# Maximum shift of a host atom and outward shift of the neighbours of silicon vacancies

Here we look at 8 silicon vacancies. Their maximum shift of a host atom and outward shift of the neighbours were calculated in LAMMPS 22 Jul 2025 with Tersoff, and the table below shows the results.

| crystal | crystal structure | defect | max. shift of a host atom (Å) | mean outward shift of neighbours (Å) |
|---|---|---|---|---|
| Si13Ge | R3m | Si vacancy (site 2 of 13), cell of 41 atoms | 0.6 | -0.1 |
| Si7Ge | I-42m | Si vacancy (site 1 of 3), cell of 31 atoms | 0.2 | 0.2 |
| SiO2 | Ima2 | Si vacancy, cell of 47 atoms | 0.7 | 0.1 |
| SiC | zinc blende | Si vacancy, cell of 31 atoms | 0.0 | 0.0 |
| Si5Ge3 | Amm2 | Si vacancy (site 1 of 4), cell of 31 atoms | 0.3 | 0.2 |
| SiGe | Pmma | Si vacancy, −1.2% biaxial strain in the (100) plane, cell of 31 atoms | 0.2 | 0.2 |
| Si3Ge5 | P3m1 | Si vacancy (site 2 of 3), cell of 31 atoms | 0.1 | 0.1 |
| Si3Ge | R-3m | Si vacancy (next to 4 Si), cell of 31 atoms | 0.2 | 0.2 |

The outward shift of the neighbours and the maximum shift of a host atom do not appear to be related in any clear way for these crystals.